This table covers 13 crystals of two elements. Their density and mean nearest-neighbour distance were calculated in the chgnet package at the CHGNet 0.3.0 level. The mean atomic mass column is taken from the formulas rather than computed.

\begin{tabular}{lrrrr}
\hline
crystal & structure & density (g/cm³) & mean nearest-neighbour distance (Å) & mean atomic mass (u) \\
\hline
Ti6O & P-31m & 4.632 & 2.088 & 43 \\
MnS & NiAs type & 4.205 & 2.581 & 43 \\
ZrTe & NiAs type & 7.510 & 2.939 & 109 \\
VF2 & rutile & 3.732 & 2.117 & 30 \\
Y2O3 & R-3c & 5.011 & 2.251 & 45 \\
TaGe & Cmmm & 10.539 & 2.705 & 127 \\
ScNi & CsCl type & 5.426 & 2.741 & 52 \\
NiSb & NiAs type & 8.519 & 2.617 & 90 \\
LaIr5 & P6/mmm & 16.765 & 2.744 & 183 \\
SiSn & P6\_3mc & 4.388 & 2.622 & 73 \\
Fe2C & Pnnm & 7.148 & 1.922 & 41 \\
NiB & Pnma & 7.211 & 1.948 & 35 \\
MoN & rock salt & 8.829 & 2.125 & 55 \\
\hline
\end{tabular}

As the mean atomic mass rises, the mean nearest-neighbour distance mostly rises too, though not in every case. NiSb runs against this trend: its mean atomic mass is higher than that of ScNi (90 u against 52 u), yet its mean nearest-neighbour distance, at 2.617 Å, is smaller than the 2.741 Å of ScNi. Likewise, the mean nearest-neighbour distance of Fe2C is smaller than that of VF2 (1.922 Å against 2.117 Å), even though Fe2C has the higher mean atomic mass, 41 u compared with 30 u. Of all entries, ZrTe has the largest mean nearest-neighbour distance, at 2.939 Å, and Fe2C the smallest, at 1.922 Å.